**Computed formation energy and volume per atom, crystals of space group Imm2**

The table lists formation energy and volume per atom for 12 crystals of space group Imm2, calculated with PBE in VASP.

```
crystal	formation energy (eV/atom)	volume per atom (Å³)
Al4W4Bi3Sb	0.3953	18.52
Cu2Te	0.1045	21.54
Co3NiCu	0.0574	11.08
Zr3Ti	0.0406	21.93
GaIn2Tl2Sb5	-0.0185	36.10
GeBi2Te3Se	-0.1192	34.62
Al5Sb4As	-0.2141	28.81
Sn5Se2S3	-0.4117	26.41
Ti2WMoCN	-0.6043	12.70
BaSrCuO3	-1.9907	16.41
NbAlO4	-2.8235	16.94
NaLaZr2O6	-3.2052	13.77
```

In this set, the formation energy does not follow the volume per atom in any clear way. The 3 crystals that contain antimony have a mean volume per atom of 27.81 Å³. The others average 19.49 Å³. Of all entries, GaIn2Tl2Sb5 has the largest volume per atom at 36.10 Å³, while Co3NiCu has the smallest at 11.08 Å³.